Crystals of space group P-4m2 and their computed minimum optical phonon frequency and mean nearest-neighbour distance

Here we have 9 crystals of space group P-4m2. Their minimum optical phonon frequency and mean nearest-neighbour distance were computed with PBE, using VASP 6.6.1.

| crystal | min. optical phonon at Γ (cm⁻¹) | mean nearest-neighbour distance (Å) |
|---|---|---|
| GaInBi2 | 25.59 | 2.852 |
| In4Sb3As | 37.68 | 2.811 |
| Al3Sb2As | 48.27 | 2.607 |
| InBSb2 | 41.63 | 2.499 |
| AlBSb2 | 72.70 | 2.443 |
| GaBSb2 | 70.51 | 2.437 |
| Ga4P3N | 85.16 | 2.257 |
| MoSiC2 | 202.10 | 1.948 |
| NbAlO4 | 49.81 | 1.909 |

Of all entries, MoSiC2 has the highest minimum optical phonon frequency, at 202.10 cm⁻¹, and GaInBi2 the lowest, at 25.59 cm⁻¹. On the whole, a crystal with a higher minimum optical phonon frequency usually has a smaller mean nearest-neighbour distance. Look at AlBSb2 and NbAlO4 to see that the rule is not strict: AlBSb2 has a higher minimum optical phonon frequency (72.70 cm⁻¹ against 49.81 cm⁻¹), but a larger mean nearest-neighbour distance (2.443 Å against 1.909 Å). A mean minimum optical phonon frequency of 34.97 cm⁻¹ holds for the 3 crystals that contain indium, while the rest average 88.09 cm⁻¹.